The table lists the shortest interatomic distance, c/a ratio and density of 13 crystals that contain silicon, calculated with PBEsol in the unnamed plane-wave code. The mean atomic mass comes from the chemical formula, not from the calculations.

```
crystal     structure  shortest distance (Å)   c/a  density (g/cm³)  mean atomic mass (u)
Nb5Si3       P6_3/mcm                   2.59  0.70              7.2                 68.60
WSi2           I4/mmm                   2.59  2.44              9.9                 80.00
MoSi2          I4/mmm                   2.58  2.45              6.3                 50.71
NbSi2          P6_222                   2.56  1.38              5.7                 49.69
NbSi2          P6_422                   2.56  1.38              5.7                 49.69
TaSi2          P6_222                   2.55  1.38              9.2                 79.04
HfSiSe         P4/nmm                   2.53  2.31              9.0                 95.18
Cu3Si        P6_3/mmc                   2.51  0.80              7.9                 54.68
SiS2     2H-MoS2 type                   2.34  3.56              3.1                 30.74
CdSiP2   chalcopyrite                   2.25  1.86              4.0                 50.61
ZrSiO4       I4_1/amd                   1.63  0.90              4.7                 30.55
HfSiO4       I4_1/amd                   1.63  0.91              7.0                 45.10
SiO2           P3_221                   1.62  1.10              2.6                 20.03
```

- The mean atomic mass and the shortest interatomic distance mostly rise together across the table.
- HfSiSe and MoSi2 run against this tendency: HfSiSe has the higher mean atomic mass (95.18 u against 50.71 u), yet its shortest interatomic distance is smaller, 2.53 Å against 2.58 Å.
- Split by whether they contain oxygen, the crystals differ in mean shortest interatomic distance: 1.63 Å for those 3, 2.51 Å for the others.
- SiS2 and ZrSiO4 match closely in mean atomic mass (30.74 u, 30.55 u) yet not in shortest interatomic distance (2.34 Å, 1.63 Å).